### Calculated density of states near the Fermi level, band gap, density and mean nearest-neighbour distance for crystals that contain selenium

Calculated with PBE in VASP, the density of states near the Fermi level, band gap, density and mean nearest-neighbour distance of 14 crystals that contain selenium are collected in the table below.

| crystal | DOS within 0.2 eV of the Fermi level (states/eV per atom) | band gap (eV) | density (g/cm³) | mean nearest-neighbour distance (Å) |
|---|---|---|---|---|
| TlSe (CsCl type) | 0.92 | 0.00 | 8.88 | 3.252 |
| MnCoTeSe (P3m1) | 0.90 | 0.00 | 7.11 | 2.599 |
| CrSe (wurtzite) | 0.72 | 0.00 | 4.44 | 2.514 |
| BaSrInBiSe6 (F-43m) | 0.69 | 0.00 | 5.33 | 2.907 |
| CdHgPbSe3 (P-6) | 0.64 | 0.00 | 7.37 | 2.886 |
| BiAsSe4 (Cm) | 0.55 | 0.00 | 5.90 | 2.599 |
| KFeSeS (Cc) | 0.50 | 0.00 | 3.26 | 2.510 |
| Pd4Se (P-42_1c) | 0.49 | 0.00 | 10.36 | 2.491 |
| TiGeSe4 (Cmmm) | 0.42 | 0.00 | 5.08 | 2.542 |
| VPbSeO2 (P4/mmm) | 0.37 | 0.00 | 7.57 | 2.265 |
| ZrSe (NiAs type) | 0.37 | 0.00 | 7.04 | 2.760 |
| Li3SeS2 (P4/mmm) | 0.31 | 0.00 | 2.85 | 2.685 |
| CdSnTeSe (C2) | 0.21 | 0.00 | 6.33 | 2.886 |
| Hg3Te2Se (C222) | 0.04 | 0.00 | 8.34 | 2.835 |

For this set of crystals, density and mean nearest-neighbour distance vary without any clear connection. Mean nearest-neighbour distance ranges from 2.265 Å for VPbSeO2 to 3.252 Å for TlSe.